The table below lists band gaps for 16 crystals of space group C2/m, calculated with HSE06@PBE in GPAW. All calculations use structures relaxed previously with r2SCAN. The average atomic mass column is taken from the chemical formula, not computed.

```
crystal	band gap (eV)	mean atomic mass (u)
K2WO4	6.179	46.58
K2MoO4	6.140	34.02
La2LuAlO6	5.944	57.58
K5Br2Cl3	5.777	46.16
Rb6Br5Cl	5.265	78.98
Hf3SnO8	4.573	65.18
Ba4NbInO8	4.304	63.22
Pb2SO5	4.283	65.81
SrTl2PbI6	3.102	146.50
ZnGe2O3	2.852	43.11
YGaN2	2.740	46.66
LiAgBi2I8	1.888	129.00
In6Br5Cl	1.530	93.66
SiSn	0.830	73.40
Si7Sn	0.784	39.41
NaSbS2	0.772	52.22
```

Sorted by band gap, the mean atomic mass values are scattered without a clear pattern. 3 of the crystals contain potassium. Their mean band gap is 6.032 eV, compared with 2.990 eV for the rest. The largest band gap in the table belongs to K2WO4 (6.179 eV), the smallest to NaSbS2 (0.772 eV).